Table of density and volume per atom for crystals of space group P-4m2 that contain fluorine

The table lists the density and volume per atom of 9 crystals of space group P-4m2 that contain fluorine, calculated with PBE in VASP.

```
crystal     density (g/cm³)  volume per atom (Å³)
Zr3Si2F                5.38                  17.9
InH2F3                 5.10                   9.4
SbAsF2                 5.40                  18.0
Y2F3                   4.79                  16.3
La2Bi2S4OF             6.37                  22.4
CuGe2F4                4.97                  13.6
Lu2YF3                 6.77                  20.3
WCl2F4                 5.47                  14.3
Lu3F2                  9.37                  19.9
```

As a tendency, the density is higher in those crystals whose volume per atom is larger. Compare Zr3Si2F and WCl2F4: the first has the larger volume per atom, 17.9 Å³ against 14.3 Å³, but its density is lower, 5.38 g/cm³ against 5.47 g/cm³. Mean atomic mass in u, divided by volume per atom in Å³ and multiplied by 1.6605, gives the density in g/cm³. Of the crystals in the table, La2Bi2S4OF has the largest volume per atom, 22.4 Å³, and InH2F3 the smallest volume per atom, 9.4 Å³.